Crystals that contain indium compared by density and volume per atom

I ran SevenNet-0 calculations in SevenNet 0.13.0 for 16 crystals that contain indium, and the table collects the resulting density and volume per atom. The mean atomic mass is not a result of the calculations. I read it off the formula.

| crystal | structure | mean atomic mass (u) | density (g/cm³) | volume per atom (Å³) |
|---|---|---|---|---|
| Sc3AlInN5 | Cm | 34.7 | 5.125 | 11.2 |
| Sc2Al3InCd3O12 | Cm | 38.8 | 5.201 | 12.4 |
| Y2Sc2AlInN6 | C2 | 41.1 | 5.486 | 12.4 |
| YSc2InN4 | Pmm2 | 43.7 | 5.692 | 12.8 |
| InAgGe2O6 | R-3 | 46.4 | 5.307 | 14.5 |
| GaInBi2O6 | P-6m2 | 69.8 | 7.832 | 14.8 |
| In4Co3Ni3AgPd | Pm | 85.5 | 8.435 | 16.8 |
| InSnIO3 | Pmmm | 68.1 | 6.357 | 17.8 |
| InAuPd | P6_3/mmc | 139.4 | 12.742 | 18.2 |
| In8Ni3Ag | P422 | 100.2 | 8.222 | 20.2 |
| ScGa2InS6 | R3 | 49.2 | 4.012 | 20.3 |
| AlGaIn2S6 | R3 | 51.9 | 4.224 | 20.4 |
| AlIn3Sb3As | Pmmm | 101.5 | 6.357 | 26.5 |
| InP | R-3m | 72.9 | 4.513 | 26.8 |
| In2Au3SnBi3 | P3m1 | 174.0 | 10.420 | 27.7 |
| InSb | Pmna | 118.3 | 6.755 | 29.1 |

The mean atomic mass and the density largely move in step: the higher the one, the higher the other, as a rule. InP and YSc2InN4 break the pattern. With 72.9 u, InP has the higher mean atomic mass (against 43.7 u for YSc2InN4), while its density of 4.513 g/cm³ is lower than the 5.692 g/cm³ of YSc2InN4. The atoms of InP are heavier on average, yet it is less dense than YSc2InN4. The reason is that they take up more room: 26.8 Å³ per atom against 12.8 Å³. Density is the mean atomic mass divided by the volume per atom, so the extra volume more than cancels the extra mass. Likewise, ScGa2InS6 has a higher mean atomic mass than Sc2Al3InCd3O12 (49.2 u and 38.8 u), while the density of ScGa2InS6, 4.012 g/cm³, is lower than the 5.201 g/cm³ of Sc2Al3InCd3O12. Why is ScGa2InS6 less dense than Sc2Al3InCd3O12 when its atoms weigh more? They are spread out more, at 20.3 Å³ per atom compared with 12.4 Å³. Density is simply the mean atomic mass divided by the volume per atom, and here the volume wins. The highest density in the table belongs to InAuPd, at 12.742 g/cm³, and the lowest to ScGa2InS6, at 4.012 g/cm³.